The net spin moment per atom and degree of spin polarisation near the Fermi level of crystals that contain copper

We calculate the net spin moment per atom and degree of spin polarisation near the Fermi level of 9 crystals that contain copper with revPBE, using GPAW, and collect the values in the table below. Before these calculations, the crystal structures are relaxed with PBEsol. The formula fixes the mean atomic mass, so this column does not depend on the calculations.

| crystal | mean atomic mass (u) | net moment per atom (μB) | degree of spin polarisation (%) |
|---|---|---|---|
| Co3Cu2Pt (Cmmm) | 83 | 0.858 | 69.9 |
| Co3Cu4Pt (P3m1) | 78 | 0.598 | 46.3 |
| Co2NiCu2Ru3 (C222) | 76 | 0.372 | 19.1 |
| Co2Cu3Ag (Pm) | 69 | 0.512 | 59.7 |
| CoCu3 (Cu3Au type) | 62 | 0.302 | 70.3 |
| Co5Cu3 (Fmm2) | 61 | 1.030 | 66.0 |
| AlCo3Cu4 (P3m1) | 57 | 0.590 | 44.1 |
| Sr2FeCuO6 (Fm-3m) | 39 | 0.339 | 37.6 |
| Cu2F3 (R-3c) | 37 | 0.200 | 99.7 |

Comparing the net spin moment per atom with the degree of spin polarisation near the Fermi level, we see no consistent pattern in this table. The degree of spin polarisation near the Fermi level ranges from 19.1 % for Co2NiCu2Ru3 to 99.7 % for Cu2F3.